# Results for crystals of space group C222: lattice parameter c, mean nearest-neighbour distance and density

We ran HSE06 calculations in the unnamed plane-wave code for 10 crystals of space group C222, and the table shows the resulting lattice parameter c, mean nearest-neighbour distance and density.

```
crystal,c (Å),mean nearest-neighbour distance (Å),density (g/cm³)
Mg4Cd5HgTe10,6.53,2.82,5.112
Ti2TaGe6,6.76,2.65,8.378
Ti2VSi4Ge2,6.51,2.54,5.355
TiSn3O8,5.54,1.99,5.654
Al5InSb6,6.23,2.68,4.491
Ti3SnO8,5.37,1.93,4.532
Ti2NbGe6,6.76,2.65,7.332
Ti2MoSi4Ge2,6.52,2.54,5.856
Ti2VGe6,6.67,2.61,7.113
NbMo2Si6,6.51,2.54,6.165
```

Looking at lattice parameter c and density side by side, most crystals with a larger lattice parameter c also show a higher density. An example that goes the other way: the lattice parameter c of Mg4Cd5HgTe10 (6.53 Å) is larger than that of NbMo2Si6 (6.51 Å), and still Mg4Cd5HgTe10 has a lower density, 5.112 g/cm³ compared with 6.165 g/cm³.

If you split the table, the 5 crystals that contain germanium come to a mean density of 6.807 g/cm³, compared with 5.191 g/cm³ for the rest. Along Ti2VGe6 7.113 g/cm³, Ti2NbGe6 7.332 g/cm³, Ti2TaGe6 8.378 g/cm³, where one element descends its group, the density climbs steadily from one member to the next. The highest density in this set belongs to Ti2TaGe6 (8.378 g/cm³). The lowest belongs to Al5InSb6 (4.491 g/cm³).